Point defects in crystals that contain tellurium: calculated distance to the site's neighbours and change in volume per atom

Below are distance to the site's neighbours and change in volume per atom for 12 point defects in crystals that contain tellurium. All numbers come from PBEsol calculations run in the unnamed plane-wave code.

| crystal | crystal structure | defect | mean distance to neighbours (Å) | change in volume (%) |
|---|---|---|---|---|
| BeTe | zinc blende | P-doped, cell of 54 atoms | 2.15 | -1.48 |
| Zn5TeSe2S2 | Imm2 | P-doped, cell of 30 atoms | 2.28 | -0.92 |
| Bi2TeO2 | I4/mmm | 5.56% P | 2.59 | 3.08 |
| AgInTe2 | P-4m2 | Si-doped, cell of 32 atoms | 2.60 | -1.12 |
| Ag2GeTeS2 | Imm2 | 10% Cd | 2.61 | 1.05 |
| ZnCdHgTe3 | P1 | Sb-doped, cell of 36 atoms | 2.65 | -0.32 |
| Zn5Te4Se | R3m | Au-doped, cell of 40 atoms | 2.67 | 0.18 |
| ZnCuAgSnTe4 | I-4 | Au-doped, cell of 40 atoms | 2.69 | 0.13 |
| PbTe | rock salt | 12.5% Re | 2.74 | -5.39 |
| MgHgTeSe | R3m | 14.3% Tl | 2.92 | 1.46 |
| HgTe | zinc blende | 6.25% I | 3.11 | 1.78 |
| Sn3PbTe4 | Cmmm | Cl-doped, cell of 32 atoms | 3.16 | -0.38 |

No clear relation between distance to the site's neighbours and change in volume per atom shows up in this table. Of all entries, Bi2TeO2 with 5.56% P has the largest change in volume per atom (3.08 %) and PbTe with 12.5% Re the smallest (-5.39 %).